Values of distance to the site's neighbours, substitution energy and change in volume per atom are given for 7 point defects in crystals that contain tin. They were obtained from PBE+D3(BJ) calculations run in CP2K.

| crystal | crystal structure | defect | mean distance to neighbours (Å) | substitution energy (eV) | change in volume (%) |
|---|---|---|---|---|---|
| SnGeSiC | R3m | As-doped, cell of 28 atoms | 2.20 | 1.619 | −0.605 |
| Ge3Sn | P3m1 | Sb-doped, cell of 36 atoms | 2.78 | 0.489 | 1.734 |
| SiGeSn | P3m1 | As-doped, cell of 24 atoms | 2.64 | 0.211 | 0.369 |
| Sn3SeS5 | P3m1 | Cl-doped, cell of 36 atoms | 2.79 | −0.348 | 0.757 |
| SiSnC2 | P3m1 | Sb-doped, cell of 32 atoms | 2.10 | 1.729 | −0.183 |
| SnP | P-3m1 | Bi-doped, cell of 36 atoms | 2.75 | 0.609 | 0.774 |
| Ge5Sn3 | P3m1 | Tl-doped, cell of 32 atoms | 2.67 | 0.880 | 0.166 |

Of the crystals listed, Sb-doped Ge3Sn has the largest change in volume per atom (1.734 %) and As-doped SnGeSiC the smallest (−0.605 %). A larger change in volume per atom mostly goes with a larger distance to the site's neighbours in these crystals. Counter to this, Sb-doped Ge3Sn combines a larger change in volume per atom than Cl-doped Sn3SeS5 (1.734 % against 0.757 %) with a smaller distance to the site's neighbours (2.78 Å against 2.79 Å). For the 3 members that contain silicon, the mean change in volume per atom is −0.140 %. For all other members it is 0.858 %.

Each defect is neutral, and its energy counts the exchanged atoms against the pure elements.